# Table of volume per atom and band gap for crystals of space group Pm

This table gives the volume per atom and band gap for 13 crystals of space group Pm. The values come from calculations with r2SCAN+rVV10, done in the unnamed plane-wave code.

| crystal | volume per atom (Å³) | band gap (eV) |
|---|---|---|
| Bi3SbTe6 | 34.5 | 0.59 |
| Y2Bi2Te3S3 | 30.2 | 0.86 |
| Th2SeS5 | 26.3 | 1.85 |
| CdSn5S6 | 23.7 | 0.72 |
| In4Ag3Sb | 23.3 | 0.00 |
| Ge2SeS | 22.5 | 1.17 |
| WMoSeS3 | 18.7 | 0.97 |
| CrMoSO5 | 16.7 | 1.39 |
| Ni3PtGe4 | 14.0 | 0.00 |
| Ni3PtSi4 | 12.6 | 0.00 |
| WMo3O12 | 12.3 | 1.88 |
| CoNi3Si4 | 11.7 | 0.00 |
| Cr3WO12 | 11.7 | 1.47 |

The volume per atom does not follow the band gap in any clear way in this table. Compare Th2SeS5 with WMo3O12. Their values of band gap are close, at 1.85 eV and 1.88 eV. Their values of volume per atom are not: 26.3 Å³ and 12.3 Å³.